## Platinum-doped crystals: distance to the site's neighbours and change in volume per atom

Each of the 6 platinum-doped crystals below appears with its distance to the site's neighbours and change in volume per atom. The values come from calculations with BEEF-vdW in VASP.

| crystal | crystal structure | defect | mean distance to neighbours (Å) | change in volume (%) |
|---|---|---|---|---|
| CoSi2 | fluorite | Pt-doped, cell of 24 atoms | 2.3958 | 1.969 |
| MgO | rock salt | Pt-doped, cell of 54 atoms | 2.2731 | 1.587 |
| V3Co | Pm-3n | Pt-doped, cell of 32 atoms | 2.6651 | 1.462 |
| AlRh | CsCl type | Pt-doped, cell of 32 atoms | 2.6421 | 0.535 |
| Cr3Ir | Pm-3n | Pt-doped, cell of 32 atoms | 2.6209 | 0.244 |
| Nb | bcc | Pt-doped, cell of 32 atoms | 2.8660 | -0.806 |

The distance to the site's neighbours ranges from 2.2731 Å for Pt-doped MgO to 2.8660 Å for Pt-doped Nb. A larger change in volume per atom usually goes with a smaller distance to the site's neighbours, although the trend is not strict. Pt-doped V3Co and Pt-doped Cr3Ir run against this trend: Pt-doped V3Co has the larger change in volume per atom (1.462 % against 0.244 %), yet its distance to the site's neighbours is larger, 2.6651 Å against 2.6209 Å.